## Ionisation energy, minimum direct gap and electron affinity across films that contain strontium

The table below lists 6 films that contain strontium with their ionisation energy, minimum direct gap and electron affinity, all calculated with PBEsol in SIESTA. The crystal structures used here had been relaxed beforehand with HSE06.

```json
[
  {"crystal": "Sr3Al2O6(101)", "crystal structure": "I4/mmm", "film": "7.4 Å", "ionisation energy (eV)": 4.4, "minimum direct gap (eV)": 3.2, "electron affinity (eV)": 1.9},
  {"crystal": "Sr5TeSe4(001)", "crystal structure": "I4/m", "film": "12.6 Å", "ionisation energy (eV)": 4.4, "minimum direct gap (eV)": 2.4, "electron affinity (eV)": 2.0},
  {"crystal": "Sr2NF(001)", "crystal structure": "Fd-3m", "film": "13.2 Å", "ionisation energy (eV)": 1.7, "minimum direct gap (eV)": 1.4, "electron affinity (eV)": 0.3},
  {"crystal": "SrSnO3(001)", "crystal structure": "Pnma", "film": "11.4 Å", "ionisation energy (eV)": 5.7, "minimum direct gap (eV)": 1.3, "electron affinity (eV)": 4.4},
  {"crystal": "SrZn2P2(11-20)", "crystal structure": "P-3m1", "film": "6.1 Å", "ionisation energy (eV)": 3.8, "minimum direct gap (eV)": 0.9, "electron affinity (eV)": 2.9},
  {"crystal": "Sr2MgSb2(100)", "crystal structure": "Cmc2_1", "film": "7.1 Å", "ionisation energy (eV)": 3.4, "minimum direct gap (eV)": 0.3, "electron affinity (eV)": 3.1}
]
```

Crystals with a larger electron affinity mostly have a smaller minimum direct gap, although this is a tendency rather than a strict rule. An exception appears with Sr3Al2O6(101) and Sr2NF(001). The minimum direct gap of Sr3Al2O6(101) is larger (3.2 eV, against 1.4 eV for Sr2NF(001)), even though Sr3Al2O6(101) has the larger electron affinity (1.9 eV, against 0.3 eV). The largest electron affinity in the table belongs to SrSnO3(001) (4.4 eV). The smallest electron affinity belongs to Sr2NF(001) (0.3 eV).